Calculated densities of states near the Fermi level for crystals that contain indium

I ran vdW-DF-cx calculations in SIESTA on 9 crystals that contain indium, and the table below collects their densities of states near the Fermi level. All calculations start from structures relaxed with PBE. The mean atomic mass is not a calculated result. It follows directly from the formula.

```
crystal    structure  mean atomic mass (u)  DOS within 0.2 eV of the Fermi level (states/eV per atom)
In3BiAs3P       Amm2                   101                                                      0.220
Al4In         I4/mmm                    45                                                      0.430
In4CuAg         I422                   105                                                      0.413
In3AuAs3P       Amm2                   100                                                      0.357
Hf2InC      P6_3/mmc                   121                                                      0.246
In2Au3         P-3m1                   164                                                      0.291
InNi2Bi       Pmn2_1                   110                                                      0.681
Zr3Ta3In4       Amm2                   128                                                      0.809
GaIn2BSb4         Pm                   100                                                      0.119
```

For density of states near the Fermi level, the range runs from 0.119 states/eV per atom for GaIn2BSb4 up to 0.809 states/eV per atom for Zr3Ta3In4. There is no evident trend connecting the density of states near the Fermi level with the mean atomic mass in these data.